Below are 7 point defects in crystals that contain sulfur with their change in volume per atom and distance to the site's neighbours. The values come from PBEsol calculations run in VASP 6.6.1.

| crystal | crystal structure | defect | change in volume (%) | mean distance to neighbours (Å) |
|---|---|---|---|---|
| MgCd2S3 | Pmn2_1 | 16.7% Sb | 4.30 | 2.79 |
| MgZn7Se2S6 | P3m1 | 5.56% Sb | 1.64 | 2.56 |
| NaS | P-62m | 16.7% Cl | 1.32 | 2.75 |
| Cd2SeS | R3m | 12.5% P | −0.84 | 2.49 |
| CdZnS2 | P3m1 | 12.5% Au | −1.07 | 2.44 |
| Hf2SN2 | P-3m1 | V-doped, cell of 30 atoms | −1.16 | 1.91 |
| PdSeS | P2_12_12_1 | 25% N | −8.18 | 2.02 |

Where the distance to the site's neighbours is larger, the change in volume per atom is mostly larger too. NaS with 16.7% Cl and MgZn7Se2S6 with 5.56% Sb go against this. Although NaS with 16.7% Cl has the larger distance to the site's neighbours of the two (2.75 Å and 2.56 Å), its change in volume per atom of 1.32 % is smaller than the 1.64 % of MgZn7Se2S6 with 5.56% Sb. At one end of the distance to the site's neighbours column stands MgCd2S3 with 16.7% Sb with 2.79 Å. At the other end stands V-doped Hf2SN2 with 1.91 Å.